Table of effective electron mass and band gap for single layers

The table lists the effective electron mass and band gap of 8 single layers. All values were calculated with PBE in FLEUR. The structures used here come from an earlier relaxation with PBEsol.

| crystal | electron mass (mₑ) | band gap (eV) |
|---|---|---|
| GaInS2 | 0.224 | 2.1 |
| CdPbBr4 | 0.535 | 3.0 |
| Ga3P2N | 0.143 | 1.3 |
| InBCO | 0.518 | 0.8 |
| HfSn2S6 | 0.343 | 1.0 |
| PbI2 | 0.261 | 2.5 |
| AgBiCl4 | 0.550 | 1.7 |
| PbBr2 | 0.327 | 2.8 |

AgBiCl4 has the largest effective electron mass in the table, at 0.550 mₑ. Ga3P2N has the smallest effective electron mass, at 0.143 mₑ. For these crystals, the band gap does not follow the effective electron mass in any clear way.